Computed mean nearest-neighbour distance, formation energy and density of states near the Fermi level for crystals that contain cadmium

Below are the calculated mean nearest-neighbour distance, formation energy and density of states near the Fermi level of 6 crystals that contain cadmium. All values come from r2SCAN calculations in VASP.

```
crystal     structure  mean nearest-neighbour distance (Å)  formation energy (eV/atom)  DOS within 0.2 eV of the Fermi level (states/eV per atom)
CdCu2          I4/mmm                                 2.56                       0.058                                                      0.275
Cd4SnTe2S3       I4mm                                 2.68                      -0.482                                                      0.141
Cd4Sb2Se        P-6m2                                 2.73                      -0.163                                                      0.131
CdSe        rock salt                                 2.85                      -0.645                                                      0.174
Al5Cd3           P2/m                                 2.85                       0.189                                                      0.339
CdAg2Sn            Pm                                 2.95                       0.058                                                      0.241
```

Of the crystals listed, Al5Cd3 has the highest formation energy (0.189 eV/atom) and CdSe the lowest (-0.645 eV/atom). The density of states near the Fermi level and the formation energy tend to rise together: a higher density of states near the Fermi level usually comes with a higher formation energy. CdSe does not follow this tendency: its density of states near the Fermi level is higher than that of Cd4Sb2Se (0.174 states/eV per atom compared with 0.131 states/eV per atom), yet its formation energy is lower (-0.645 eV/atom compared with -0.163 eV/atom).